## Minimum optical phonon frequency, volume per atom and bulk modulus in crystals of four elements

Below you find the minimum optical phonon frequency, volume per atom and bulk modulus of 8 crystals of four elements. None of these values were measured. They were calculated with PET-MAD-S 1.6 in UPET. The column with the mean atomic mass needs no calculation. You can get it from the formula alone.

| crystal | mean atomic mass (u) | min. optical phonon at Γ (cm⁻¹) | volume per atom (Å³) | bulk modulus (GPa) |
|---|---|---|---|---|
| Hf3Ru3As2P (P-6) | 113.3 | 55 | 15.67 | 183.09 |
| CdAg2SiSe4 (I-4) | 84.0 | 19 | 25.75 | 50.72 |
| AlGa2Sb2As (Imm2) | 80.8 | 61 | 26.88 | 55.29 |
| Ta2NbWS8 (P-1) | 74.6 | −124 | 18.97 | 78.64 |
| Al2Ga5InAs8 (Cm) | 69.8 | 46 | 23.54 | 64.06 |
| AlGaInP3 (Imm2) | 50.7 | 77 | 22.06 | 74.22 |
| Nb4VC2N3 (P-6m2) | 48.9 | 95 | 10.74 | 250.78 |
| Li2WSiO6 (P4/m) | 32.2 | −207 | 9.45 | 181.42 |

The bulk modulus is highest for Nb4VC2N3. Its value is 250.78 GPa. The bulk modulus is lowest for CdAg2SiSe4. Its value is 50.72 GPa. Now compare the volume per atom with the bulk modulus. Crystals with a larger volume per atom mostly have a lower bulk modulus. This is a tendency, not a strict rule. Here is one exception. The volume per atom of Hf3Ru3As2P is 15.67 Å³, and that of Li2WSiO6 is 9.45 Å³. So Hf3Ru3As2P has the larger volume per atom. But the bulk modulus of Hf3Ru3As2P is higher: 183.09 GPa, compared with 181.42 GPa for Li2WSiO6. The table contains 3 crystals that contain gallium. For these, the mean bulk modulus comes to 64.52 GPa. For all others it comes to 148.93 GPa. The table lists the phonon frequencies. By convention, an imaginary frequency is written as a negative number. Whenever one appears, the structure cannot be stable in this form.